For 11 crystals that contain barium, minimum direct gaps were calculated with GPAW at the PBE0@PBE level, and the results are collected below. These results rest on structures relaxed earlier with PBEsol. As for the mean atomic mass, it is given by the formula rather than computed.

| crystal | structure | minimum direct gap (eV) | mean atomic mass (u) |
|---|---|---|---|
| BaAlGaH2O3 | P-62c | 4.892 | 35.5 |
| BaO | rock salt | 4.085 | 76.7 |
| Ba2NbBiO6 | Pmm2 | 4.077 | 67.3 |
| BaSeO3 | P2_1/m | 5.955 | 52.9 |
| BaTe | rock salt | 3.286 | 132.5 |
| BaSe | rock salt | 3.673 | 108.2 |
| BaS | rock salt | 3.893 | 84.7 |
| Ba2PbO4 | Pbam | 3.599 | 78.0 |
| BaCaZr2O6 | Amm2 | 6.352 | 45.6 |
| BaPbF6 | R-3m | 5.997 | 57.3 |
| Ba2SnO4 | Pnma | 5.270 | 65.3 |

The largest minimum direct gap in the table belongs to BaCaZr2O6, at 6.352 eV, and the smallest to BaTe, at 3.286 eV. As a rule, a higher mean atomic mass goes along with a smaller minimum direct gap in this table. The trend does not hold for BaPbF6 and BaAlGaH2O3. Although BaPbF6 has the higher mean atomic mass (57.3 u against 35.5 u), its minimum direct gap is larger: 5.997 eV against 4.892 eV. Going down the group in BaO 4.085 eV, BaS 3.893 eV, BaSe 3.673 eV, BaTe 3.286 eV, the minimum direct gap decreases every time.